### Electron affinity, band gap and ionisation energy of films with (110) faces

This table gives 15 films with (110) faces and their electron affinity, band gap and ionisation energy. All values come from HSE06@PBE calculations run in GPAW 26.7.0. The geometries come from an earlier relaxation with PBE.

```json
[
  {"crystal": "CsTlBrCl(110)", "crystal structure": "P4mm", "film": "13.7 Å", "electron affinity (eV)": 1.68, "band gap (eV)": 4.093, "ionisation energy (eV)": 5.77},
  {"crystal": "Na2BrF(110)", "crystal structure": "P4/mmm", "film": "8.4 Å", "electron affinity (eV)": 1.84, "band gap (eV)": 6.045, "ionisation energy (eV)": 7.89},
  {"crystal": "LiI(110)", "crystal structure": "rock salt", "film": "4.3 Å", "electron affinity (eV)": 1.95, "band gap (eV)": 4.791, "ionisation energy (eV)": 6.75},
  {"crystal": "RbAu(110)", "crystal structure": "CsCl type", "film": "14.8 Å", "electron affinity (eV)": 2.76, "band gap (eV)": 0.972, "ionisation energy (eV)": 3.73},
  {"crystal": "ZnBeSe2(110)", "crystal structure": "I-42d", "film": "3.9 Å", "electron affinity (eV)": 2.77, "band gap (eV)": 4.026, "ionisation energy (eV)": 6.80},
  {"crystal": "Ba3ZnP2S(110)", "crystal structure": "P4/mmm", "film": "16.5 Å", "electron affinity (eV)": 2.77, "band gap (eV)": 1.039, "ionisation energy (eV)": 3.81},
  {"crystal": "SiC(110)", "crystal structure": "zinc blende", "film": "10.9 Å, H-capped", "electron affinity (eV)": 2.90, "band gap (eV)": 2.763, "ionisation energy (eV)": 5.67},
  {"crystal": "Ga2InP3(110)", "crystal structure": "Cmc2_1", "film": "3.9 Å", "electron affinity (eV)": 3.22, "band gap (eV)": 2.914, "ionisation energy (eV)": 6.13},
  {"crystal": "ZnS(110)", "crystal structure": "zinc blende", "film": "15.4 Å", "electron affinity (eV)": 3.55, "band gap (eV)": 3.344, "ionisation energy (eV)": 6.90},
  {"crystal": "InSb(110)", "crystal structure": "–", "film": "9 Å, Sb at the surface", "electron affinity (eV)": 3.67, "band gap (eV)": 1.156, "ionisation energy (eV)": 4.82},
  {"crystal": "LiInTe2(110)", "crystal structure": "I-42d", "film": "11.5 Å", "electron affinity (eV)": 3.73, "band gap (eV)": 2.356, "ionisation energy (eV)": 6.09},
  {"crystal": "GaN(110)", "crystal structure": "zinc blende", "film": "6.4 Å", "electron affinity (eV)": 4.03, "band gap (eV)": 2.621, "ionisation energy (eV)": 6.65},
  {"crystal": "GaAgSe2(110)", "crystal structure": "I-42d", "film": "8.6 Å", "electron affinity (eV)": 4.18, "band gap (eV)": 2.224, "ionisation energy (eV)": 6.40},
  {"crystal": "SiO2(110)", "crystal structure": "C222_1", "film": "13.2 Å", "electron affinity (eV)": 4.41, "band gap (eV)": 3.473, "ionisation energy (eV)": 7.89},
  {"crystal": "ZnO(110)", "crystal structure": "zinc blende", "film": "6.5 Å", "electron affinity (eV)": 4.58, "band gap (eV)": 2.949, "ionisation energy (eV)": 7.53}
]
```

The table shows a tendency. The higher the ionisation energy, the larger the band gap, in most cases. Compare GaN(110) and CsTlBrCl(110). The ionisation energy is 6.65 eV for GaN(110) and 5.77 eV for CsTlBrCl(110). The band gap is 2.621 eV for GaN(110) and 4.093 eV for CsTlBrCl(110). So GaN(110) has the higher ionisation energy but the smaller band gap. The ionisation energy of GaAgSe2(110), 6.40 eV, is higher than the 5.67 eV of SiC(110). Even so, the band gap of GaAgSe2(110) is smaller, at 2.224 eV compared with 2.763 eV for SiC(110). This is also an exception.